Listed below are the band gaps of 8 crystals that contain yttrium, as calculated with PBE0@PBE using GPAW 26.7.0. The geometries were not relaxed in these calculations but had been optimized earlier with PBEsol. The mean atomic mass depends only on the chemical formula and is therefore not a result of the calculations.

```
crystal,band gap (eV),mean atomic mass (u)
CsYTe2 (R-3m),2.603,119.25
YTlS2 (R-3m),2.801,89.35
YGaIn2N4 (P3m1),1.889,55.54
Y3AlCdS7 (P6_3),3.984,52.54
LuYMgO4 (I4mm),5.699,50.31
YGaN2 (R3m),2.832,46.66
YTaSi2O8 (I-4m2),6.213,37.83
Y2SiGeO7 (Cm),7.128,35.50
```

With 7.128 eV, Y2SiGeO7 has the largest band gap of all crystals in the table, whereas the band gap of YGaIn2N4 is smallest, at 1.889 eV. The mean atomic masses and band gaps in the table are broadly anticorrelated: crystals with a higher mean atomic mass mostly show a smaller band gap.

An exception to this trend is CsYTe2: its mean atomic mass is higher than that of YGaIn2N4 (119.25 u vs 55.54 u), yet its band gap is larger (2.603 eV vs 1.889 eV). When the crystals are divided according to whether they contain oxygen, the mean band gap is 6.347 eV for the 3 that do and 2.822 eV for those that do not.